## Calculated surface energy and mean nearest-neighbour distance: films with (100) faces

This table gives calculated values of the surface energy and mean nearest-neighbour distance for 9 films with (100) faces. All values come from PET-OMat-S calculations run in UPET.

| crystal | crystal structure | film | surface energy (J/m²) | mean nearest-neighbour distance (Å) |
|---|---|---|---|---|
| GaSb(100) | I-4m2 | 10.9 Å | 0.21 | 2.879 |
| SiO2(100) | rutile | 6.3 Å | 1.00 | 1.739 |
| NbAs2(100) | C2/m | 12.2 Å | 1.15 | 2.637 |
| PtSi(100) | Pnma | 11.1 Å | 1.31 | 2.406 |
| YNi2Si2(100) | I4/mmm | 7.8 Å | 1.66 | 2.381 |
| NiRuSiGe(100) | P2_1 | 4.6 Å | 1.76 | 2.356 |
| Al2CoNi(100) | P2_1 | 4.6 Å | 1.78 | 2.313 |
| FeCo2Ni3(100) | C2/m | 4.0 Å | 2.00 | 2.410 |
| WSiGe(100) | I4mm | 8.2 Å | 2.16 | 2.603 |

With 2.879 Å, the mean nearest-neighbour distance of GaSb(100) is the largest in this table. The mean nearest-neighbour distance of SiO2(100), 1.739 Å, is the smallest. For these crystals, knowing the surface energy tells you little about the mean nearest-neighbour distance.